For 10 point defects in crystals that contain indium, gap between filled and empty levels and defect formation energy were calculated with PBE in Quantum ESPRESSO 7.5, and the table gives the results.

| crystal | crystal structure | defect | gap between filled and empty levels (eV) | defect formation energy (eV) |
|---|---|---|---|---|
| Al5GaIn2N8 | P3m1 | N vacancy (site 7 of 8), cell of 47 atoms | 0.0 | 5.2 |
| KInS2 | R-3m | In-on-K antisite, cell of 28 atoms | 1.5 | 1.7 |
| AlInCu2O4 | R-3m | Cu-on-Al antisite, cell of 32 atoms | 0.0 | 5.7 |
| Ga4In2Sb3As3 | P3m1 | As-on-Sb antisite (site 2 of 3), cell of 36 atoms | 0.0 | −0.3 |
| Ga5InP6 | P3m1 | P-on-Ga antisite (site 4 of 5), cell of 36 atoms | 0.1 | 2.5 |
| AlGaIn2O6 | R3 | O vacancy (site 1 of 2), cell of 39 atoms | 1.4 | 4.3 |
| Al2GaInO6 | R3 | In-on-Al antisite (site 2 of 2), cell of 40 atoms | 2.9 | 4.2 |
| Sc4AlInN6 | Cmmm | N vacancy (site 1 of 4), cell of 23 atoms | 0.0 | 1.8 |
| AlGaInAs3 | Imm2 | Ga-on-In antisite, cell of 30 atoms | 0.3 | −0.2 |
| AlGa2In3P6 | P3m1 | Ga-on-In antisite (site 3 of 3), cell of 36 atoms | 0.7 | −0.5 |

The table shows no clear tendency connecting gap between filled and empty levels with defect formation energy. Averaged over the 3 crystals that contain oxygen, the gap between filled and empty levels is 1.4 eV, against 0.4 eV for the rest.

Neutral defects only. Their energies are for atoms exchanged with the pure elements.